Listed below are the density, lattice parameter b, band gap and mean nearest-neighbour distance of 11 crystals of space group Cmcm that contain oxygen, as calculated using PBE+D3(BJ) and the VASP code.

| crystal | density (g/cm³) | b (Å) | band gap (eV) | mean nearest-neighbour distance (Å) |
|---|---|---|---|---|
| SnPbO3 | 8.737 | 11.088 | 1.831 | 2.180 |
| SiPbO3 | 8.405 | 11.087 | 0.727 | 1.961 |
| Ta2O5 | 7.387 | 10.078 | 3.121 | 1.902 |
| AgO2 | 6.470 | 10.280 | 0.000 | 2.031 |
| NbAuSe2O7 | 5.953 | 8.074 | 0.591 | 1.837 |
| Sb2O5 | 5.482 | 10.148 | 0.484 | 1.990 |
| NbCuSe2O7 | 4.784 | 7.547 | 0.267 | 1.819 |
| MgGe2O5 | 4.725 | 9.777 | 2.229 | 1.888 |
| NaNbSe2O7 | 4.181 | 7.649 | 2.550 | 1.831 |
| LiNbSe2O7 | 4.157 | 7.463 | 2.474 | 1.815 |
| V2O5 | 3.003 | 9.869 | 2.085 | 1.699 |

The data suggest that the lattice parameter b is generally larger in crystals whose mean nearest-neighbour distance is larger. Not all crystals follow this pattern. The mean nearest-neighbour distance is larger for NaNbSe2O7 (1.831 Å) than for V2O5 (1.699 Å), whereas the lattice parameter b of NaNbSe2O7 (7.649 Å) is smaller than that of V2O5 (9.869 Å). The lattice parameter b ranges from 7.463 Å for LiNbSe2O7 to 11.088 Å for SnPbO3. It should be kept in mind that not all of these crystals are necessarily synthesisable. The calculations do not address this, and some of the structures are purely hypothetical.